Computed surface energy and mean nearest-neighbour distance of films with (111) faces

This entry collects surface energy and mean nearest-neighbour distance of 16 films with (111) faces, each obtained with EAM in LAMMPS.

| crystal | crystal structure | film | surface energy (J/m²) | mean nearest-neighbour distance (Å) |
|---|---|---|---|---|
| Fe(111) | bcc | 4.0 Å | 2.01 | 2.440 |
| Al2Cu(111) | antifluorite | 13.2 Å | 1.05 | 2.445 |
| FeCo3(111) | Cu3Au type | 8.0 Å | 1.81 | 2.487 |
| Co3W(111) | Cu3Au type | 6.2 Å | 2.01 | 2.541 |
| Al2Pd(111) | antifluorite | 6.9 Å | 0.89 | 2.550 |
| Cu3Au(111) | Cu3Au type | 8.8 Å | 1.31 | 2.570 |
| AgPt3(111) | Cu3Au type | 4.5 Å | 1.85 | 2.618 |
| PdPt3(111) | Cu3Au type | 9.1 Å | 2.02 | 2.688 |
| W(111) | bcc | 22.8 Å | 3.33 | 2.713 |
| Nb(111) | bcc | 17.9 Å | 2.47 | 2.768 |
| Au3Pd(111) | Cu3Au type | 9.3 Å | 1.05 | 2.774 |
| Ta(111) | bcc | 22.0 Å | 2.53 | 2.798 |
| AgAu3(111) | Cu3Au type | 7.0 Å | 0.94 | 2.802 |
| Al(111) | fcc | 6.9 Å | 0.87 | 2.859 |
| TiAg3(111) | Cu3Au type | 7.1 Å | 1.03 | 2.861 |
| Ti3Ag(111) | Cu3Au type | 7.1 Å | 1.20 | 2.887 |

The mean nearest-neighbour distance and the surface energy show no clear relation in this table. Nb(111) and Au3Pd(111) have nearly the same mean nearest-neighbour distance (2.768 Å and 2.774 Å) but clearly different surface energies (2.47 J/m² and 1.05 J/m²). The surface energy of W(111), 3.33 J/m², is the highest surface energy listed, while that of Al(111), 0.87 J/m², is the lowest surface energy. For the 3 crystals that contain aluminium, the mean surface energy comes to 0.94 J/m², while the other crystals give 1.81 J/m².